### Exercise: comparing volume per atom and maximum zone-centre phonon frequency without LO shift across crystals of space group P4/nmm

The table below lists the volume per atom and maximum zone-centre phonon frequency without LO shift of 13 crystals of space group P4/nmm, all calculated with PET-OMat-S in UPET.

```
crystal   volume per atom (Å³)  max. phonon at Γ, no LO shift (cm⁻¹)
TaMnP                    13.29                                   393
MnAuAs                   18.07                                   185
MnCrP                    11.82                                   434
NaFeAs                   18.09                                   276
SmPTe                    25.00                                   259
NaCdSb                   28.44                                   139
MnAgAs                   17.48                                   188
NaZnSb                   25.17                                   171
YMnSi                    18.36                                   345
NbPO5                    12.72                                  1129
BeCuP                    11.97                                   532
Na2YBiSb                 29.91                                   298
LiMgBi                   23.49                                   318
```

The largest volume per atom in the table is that of Na2YBiSb, at 29.91 Å³. At the other end stands MnCrP, with 11.82 Å³. Crystals with a larger volume per atom mostly have a lower maximum zone-centre phonon frequency without LO shift. A case that runs against it is Na2YBiSb, whose volume per atom of 29.91 Å³ exceeds the 18.07 Å³ of MnAuAs, while its maximum zone-centre phonon frequency without LO shift of 298 cm⁻¹ is higher than the value for MnAuAs, 185 cm⁻¹.